**Table of volume per atom and transverse speed of sound for crystals that contain niobium**

For 8 crystals that contain niobium, the volume per atom and transverse speed of sound were computed with MACE-MPA-0 using MACE, and the results are collected in the following table.

| crystal | structure | volume per atom (Å³) | transverse speed of sound (km/s) |
|---|---|---|---|
| SrNbAsO6 | P312 | 14.07 | 2.950 |
| TaNb2CN2 | P3m1 | 11.18 | 3.557 |
| TaNbAl2O8 | P2 | 10.41 | 3.765 |
| NbCrW2C4 | Pmm2 | 10.21 | 3.602 |
| HfNb3C4 | Pmmn | 11.59 | 3.961 |
| YNbN2 | P3m1 | 12.43 | 4.260 |
| Nb2V2CN3 | Imm2 | 10.11 | 3.885 |
| Hf5NbN6 | P-3m1 | 11.55 | 3.109 |

Of the crystals listed, SrNbAsO6 has the largest volume per atom, 14.07 Å³, and Nb2V2CN3 has the smallest volume per atom, 10.11 Å³. No clear relation between transverse speed of sound and volume per atom is apparent in this table. Separating the 4 crystals that contain carbon from the others gives mean volumes per atom of 10.77 Å³ and 12.12 Å³, respectively.